The table below gives the defect formation energy, maximum shift of a host atom and outward shift of the neighbours of 9 point defects in crystals that contain zirconium. All values come from PET-OMat-S calculations carried out in UPET.

```
crystal,crystal structure,defect,defect formation energy (eV),max. shift of a host atom (Å),mean outward shift of neighbours (Å)
Zr3N4,I-43d,"Zr vacancy, cell of 27 atoms",11.19,0.67,0.416
Zr3HfO8,Amm2,"Zr vacancy (site 1 of 2), cell of 23 atoms",16.09,0.20,0.169
BaZrO3,cubic perovskite,"Ba vacancy, cell of 39 atoms",7.90,0.11,0.108
ZrNb2CN2,I4/mmm,"Zr vacancy, cell of 29 atoms",4.08,0.10,-0.015
Zr2Ni,I4/mcm,"Ni vacancy, cell of 23 atoms",2.01,0.07,0.007
Zr2Ga,I4/mcm,"Ga-on-Zr antisite, cell of 24 atoms",1.89,0.06,0.014
Zr,hcp,"Zr vacancy, cell of 35 atoms",2.28,0.05,0.003
ZrSiS,P4/nmm,"Si vacancy, cell of 23 atoms",2.11,0.05,-0.009
Zr3TaC4,R-3m,"Zr-on-Ta antisite, cell of 32 atoms",-0.41,0.05,0.049
```

Crystals with a larger maximum shift of a host atom mostly have a higher defect formation energy as well. Compare the Ni vacancy in Zr2Ni with the Zr vacancy in Zr. The maximum shift of a host atom of the Ni vacancy in Zr2Ni is larger (0.07 Å against 0.05 Å), while its defect formation energy is lower (2.01 eV against 2.28 eV). The Ga-on-Zr antisite in Zr2Ga and the Si vacancy in ZrSiS form a further exception. The Ga-on-Zr antisite in Zr2Ga has the larger maximum shift of a host atom (0.06 Å against 0.05 Å), but its defect formation energy of 1.89 eV is lower than the 2.11 eV of the Si vacancy in ZrSiS. The calculations treat the defects as neutral and take the pure elements as the source and sink of the exchanged atoms.